**Computed Young's modulus, effective electron mass and Poisson's ratio of crystals of space group P-6m2**

For 6 crystals of space group P-6m2 we calculated the Young's modulus, effective electron mass and Poisson's ratio with LDA in SIESTA, and the results are gathered in the table below.

```
crystal,Young's modulus (GPa),electron mass (mₑ),Poisson's ratio
In2SeS,45.48,0.1,0.28
GePbC2,97.79,0.1,0.28
BP,116.69,0.3,0.23
Al2TeSe,43.65,0.6,0.26
WMoTe2Se2,102.36,0.7,0.20
MoTeSe,100.53,0.7,0.20
```

There is a general tendency for the effective electron mass to be smaller in crystals whose Poisson's ratio is higher, with some exceptions. The tendency does not hold for Al2TeSe and BP. Although the Poisson's ratio of Al2TeSe is higher (0.26 against 0.23), its effective electron mass is larger than that of BP (0.6 mₑ against 0.3 mₑ). Splitting the table helps here: the 3 crystals that contain tellurium reach a mean effective electron mass of 0.7 mₑ, and the remaining ones 0.2 mₑ.